For 18 crystals that contain boron, the isotopically pure lattice thermal conductivity at 300 K and Poisson's ratio were calculated with PBEsol using VASP 6.6.1 and are given below.

| crystal | lattice thermal conductivity at 300 K, single isotopes (W/(m K)) | Poisson's ratio |
|---|---|---|
| ScBS3 (R-3c) | 4 | 0.3145 |
| LuBO3 (R-3c) | 8 | 0.3138 |
| ScBSe3 (R-3c) | 3 | 0.3078 |
| In2BP3 (I-4m2) | 12 | 0.2976 |
| ScBO3 (R-3c) | 15 | 0.2974 |
| InBN2 (P-4m2) | 41 | 0.2791 |
| InBN2 (I-42d) | 27 | 0.2713 |
| AlGaB2N4 (R3m) | 30 | 0.2705 |
| MgSnB2O6 (R-3) | 15 | 0.2592 |
| Al3BP4 (P-43m) | 65 | 0.2580 |
| Al2BSbP2 (P3m1) | 55 | 0.2517 |
| GaInB2N4 (I-4) | 37 | 0.2469 |
| AlB3As4 (P-43m) | 103 | 0.2062 |
| B4Sb3P (P-43m) | 227 | 0.1803 |
| B4As3N (P-43m) | 109 | 0.1612 |
| B3PN2 (Imm2) | 209 | 0.1467 |
| B4P3N (P-43m) | 180 | 0.1413 |
| BP (wurtzite) | 476 | 0.1346 |

In general, the isotopically pure lattice thermal conductivity at 300 K is lower where the Poisson's ratio is higher. InBN2 (P-4m2) does not follow this tendency: its Poisson's ratio is higher than that of MgSnB2O6 (0.2791 compared with 0.2592), yet its isotopically pure lattice thermal conductivity at 300 K is higher (41 W/(m K) compared with 15 W/(m K)). The highest Poisson's ratio belongs to ScBS3 (0.3145). The lowest belongs to BP (0.1346). The mean Poisson's ratio is 0.3066 for the 3 crystals that contain scandium and 0.2279 for all others.